For 12 crystals that contain barium, the table gives minimum direct gaps. The values come from PBE calculations run in Quantum ESPRESSO 7.5. Before these calculations, all structures had been relaxed with LDA. The column of mean atomic mass is taken from the formulas alone.

```
crystal    structure  minimum direct gap (eV)  mean atomic mass (u)
BaZr2PbO6       Amm2                     3.85                 62.30
BaSrZr2O6     P4/mmm                     3.58                 50.34
BaSrHf2O6        R3m                     3.83                 67.79
BaCaTi2O6      I-42m                     2.14                 36.91
Ba2TiSnO6     P4/mmm                     2.16                 53.72
Ba2ZrTiO6       Amm2                     3.08                 50.97
Ba2TaAlO6     P4/mmm                     1.34                 57.86
BaSrZr2O6       Amm2                     3.61                 50.34
Ba2ScTaO6     P4/mmm                     1.24                 59.66
BaSrZr2O6        R3m                     3.45                 50.34
BaCO3           Pnma                     4.44                 39.47
BaSrTi2O6        R3m                     2.09                 41.67
```

The mean atomic mass and the minimum direct gap of these crystals vary independently, as far as the table shows. In BaSrTi2O6 2.09 eV, BaSrZr2O6 (R3m) 3.45 eV, BaSrHf2O6 3.83 eV, only one element changes, going down a group, and the minimum direct gap increases every time.